Ionisation energy, band gap and electron affinity across films that contain gallium

Using VASP 6.6.1 with r2SCAN, we calculated the ionisation energy, band gap and electron affinity of 18 films that contain gallium. The table summarises these values. Before these calculations, the structures were relaxed with a different method, PBEsol.

```
crystal             crystal structure                    film  ionisation energy (eV)  band gap (eV)  electron affinity (eV)
GaSb(110)                 zinc blende                  17.3 Å                    4.65           0.68                   3.974
Ga3SbAs2(100)                   I-4m2                  10.3 Å                    4.85           0.78                   4.071
AlGa3As2P2(010)                    Cm                   9.8 Å                    5.45           1.11                   4.340
GaIn4Sb3As2(11-20)                R3m                   4.4 Å                    5.11           1.45                   3.656
AlGaO3(11-20)                     R3c                   9.8 Å                    7.39           2.85                   4.540
Al2Ga3P5(11-20)                   R3m                   3.9 Å                    5.98           2.27                   3.716
AlGaPN(11-20)                    P3m1                   5.2 Å                    5.58           1.54                   4.039
Ga2SbAs(11-20)                    R3m                   4.2 Å                    5.22           1.46                   3.759
Al4GaAs5(100)                     I-4                  18.0 Å                    5.17           0.84                   4.332
Al2GaAs3(100)                   I-4m2                   6.0 Å                    5.49           0.50                   4.983
AlGaInSb3(010)                     Cm                   6.6 Å                    4.89           0.23                   4.663
AlGa2In2P5(11-20)                 R3m                   4.0 Å                    5.84           2.19                   3.643
Y2AlGaN4(010)                      Cm                   8.7 Å                    3.64           1.79                   1.854
Ga2BSb2As(100)                   Imm2                   7.9 Å                    4.57           0.24                   4.332
Al2GaInSb4(010)                    Cm                  11.0 Å                    4.89           0.75                   4.148
AlGa4P5(100)                    I-4m2                   3.9 Å                    5.91           2.20                   3.708
GaPO4(100)                        I-4                   7.4 Å                    8.95           3.77                   5.185
Ba3GaN3(0001)                       –  8 Å, Ga at the surface                    2.94           0.87                   2.066
```

GaPO4(100) has the highest ionisation energy of the table, 8.95 eV. At the other end is Ba3GaN3(0001), with 2.94 eV. Crystals with a larger band gap mostly have a higher ionisation energy as well, although this is a tendency rather than a strict rule. Not every pair follows this. Although Y2AlGaN4(010) has a larger band gap than Al2GaAs3(100) (1.79 eV against 0.50 eV), its ionisation energy is lower (3.64 eV against 5.49 eV). If we separate out the 3 crystals that contain nitrogen, their ionisation energy averages 4.05 eV. For the rest, the average is 5.62 eV.